### Point defects in crystals that contain carbon and their maximum shift of a host atom, defect formation energy and outward shift of the neighbours

This table contains 6 point defects in crystals that contain carbon. Their maximum shift of a host atom, defect formation energy and outward shift of the neighbours were computed with PBEsol in the unnamed code.

```
crystal,crystal structure,defect,max. shift of a host atom (Å),defect formation energy (eV),mean outward shift of neighbours (Å)
ScInCS,P3m1,"S vacancy, cell of 35 atoms",0.1,3.75,-0.127
NiCN2,Cmcm,"C-on-N antisite, cell of 32 atoms",0.1,1.57,0.020
Nb2V2CN3,Imm2,"Nb-on-V antisite, cell of 32 atoms",0.1,0.09,0.048
Nb2CO,Imm2,"Nb vacancy (next to 4 C and 2 O), cell of 35 atoms",0.1,4.05,0.112
Zr5Sn2C3,R-3m,"Zr vacancy (site 3 of 3), cell of 29 atoms",0.2,5.36,0.145
SiC,P6_3mc,"Si vacancy (site 2 of 3), cell of 47 atoms",0.3,7.29,0.264
```

Among the crystals listed, the Si vacancy in SiC has the largest outward shift of the neighbours, at 0.264 Å, and the S vacancy in ScInCS the smallest, at -0.127 Å. In most cases, the maximum shift of a host atom is larger where the outward shift of the neighbours is larger. The energies listed are for neutral defects, the atoms being exchanged with the pure elements.